The following table gives the density, mean nearest-neighbour distance and formation energy of 8 crystals that contain indium. The values are results of r2SCAN calculations carried out in GPAW. Only the mean atomic mass is not a computed value. It is given by the formula of each crystal.

```
crystal    structure  mean atomic mass (u)  density (g/cm³)  mean nearest-neighbour distance (Å)  formation energy (eV/atom)
InAgSn2        P-6m2                   115             7.38                               2.8823                      0.1176
In4Au           Ccce                   131             8.82                               2.8530                     -0.1726
AgInTe2        P-4m2                   119             5.87                               2.7895                     -0.3673
Nb6InPb         Pm-3                   110             9.66                               2.7331                     -0.0265
In4SbAs3       P-43m                   101             5.58                               2.6765                     -0.3419
AlIn5As5P       Pmm2                    84             5.19                               2.5586                     -0.4290
KIn2PC          P4mm                    62             4.08                               2.4939                      0.3329
In2AsN        Pmn2_1                    80             6.29                               2.2859                     -0.0537
```

On the whole, the mean atomic mass is higher where the mean nearest-neighbour distance is larger. The tendency fails for InAgSn2 relative to In4Au: the mean nearest-neighbour distance is larger for InAgSn2 (2.8823 Å, as against 2.8530 Å), whereas the mean atomic mass is lower (115 u, as against 131 u). The largest mean nearest-neighbour distance belongs to InAgSn2 (2.8823 Å) and the smallest to In2AsN (2.2859 Å).